In the table below, 9 crystals of space group R3m are listed together with their minimum optical phonon frequency and shear modulus, which were calculated with LDA using Quantum ESPRESSO.

| crystal | min. optical phonon at Γ (cm⁻¹) | shear modulus (GPa) |
|---|---|---|
| MgHgS2 | 42.6 | 16.66 |
| BeHgS2 | 55.0 | 30.07 |
| Al2SbAs | 57.1 | 34.74 |
| BaTiS3 | 64.3 | 35.62 |
| Al4AsP3 | 68.3 | 45.85 |
| Be3CdSe3S | 86.6 | 38.11 |
| AlB3As2P2 | 90.9 | 96.17 |
| TiSi4C5 | 92.5 | 89.51 |
| YSc2AlN4 | 125.5 | 141.70 |

Crystals with a higher minimum optical phonon frequency mostly have a higher shear modulus as well. This does not hold for Be3CdSe3S and Al4AsP3. The minimum optical phonon frequency of Be3CdSe3S is higher (86.6 cm⁻¹ against 68.3 cm⁻¹), but its shear modulus is lower (38.11 GPa against 45.85 GPa). The 4 crystals that contain sulfur have a mean shear modulus of 30.11 GPa, the others one of 81.59 GPa. The highest shear modulus in the table is found for YSc2AlN4 (141.70 GPa), the lowest for MgHgS2 (16.66 GPa).